A table of outward shift of the neighbours and maximum gap near the Fermi level for point defects in crystals that contain sulfur

Every value in the table below is a calculated one: GPAW was used with PBE+D3(BJ) to obtain the outward shift of the neighbours and maximum gap near the Fermi level of 13 point defects in crystals that contain sulfur.

| crystal | crystal structure | defect | mean outward shift of neighbours (Å) | max. gap near the Fermi level (eV) |
|---|---|---|---|---|
| ZrS2 | CdI2 type | S vacancy, cell of 26 atoms | 0.32 | 0.99 |
| Hf5SeS9 | P3m1 | S vacancy (site 8 of 9), cell of 44 atoms | 0.32 | 0.27 |
| Mo2Se3S | P3m1 | Se-on-Mo antisite (next to 6 Se), cell of 24 atoms | 0.10 | 0.24 |
| As2S3 | C2/m | As vacancy (3-fold site), cell of 29 atoms | 0.08 | 0.95 |
| W2SeS3 | P3m1 | Se-on-W antisite (next to 6 S), cell of 24 atoms | 0.07 | 0.42 |
| Al2SeS | P-6m2 | Se-on-S antisite, cell of 32 atoms | 0.04 | 1.13 |
| Ga4In4Se5S3 | Pm | Se-on-S antisite (next to 1 Ga and 2 In), cell of 32 atoms | 0.03 | 0.64 |
| W2Mo2TeS7 | P3m1 | W vacancy (site 1 of 2), cell of 35 atoms | 0.00 | 0.37 |
| Ga4TeSe2S | P3m1 | Se-on-Te antisite, cell of 32 atoms | -0.05 | 0.62 |
| Ga4Se3S | P3m1 | S vacancy, cell of 31 atoms | -0.15 | 0.39 |
| HfSeS | Cm | Hf vacancy (next to 3 S and 3 Se), cell of 26 atoms | -0.29 | 0.87 |
| Ga7InSe7S | P3m1 | Se vacancy (site 4 of 7), cell of 47 atoms | -0.37 | 0.38 |
| Ga2SeS | P-3m1 | Ga vacancy (site 4 of 4), cell of 47 atoms | -0.65 | 0.35 |

There is no obvious tendency connecting maximum gap near the Fermi level and outward shift of the neighbours in this table, so one cannot be used to guess the other. The maximum gap near the Fermi level ranges from 0.24 eV for the Se-on-Mo antisite in Mo2Se3S up to 1.13 eV for the Se-on-S antisite in Al2SeS.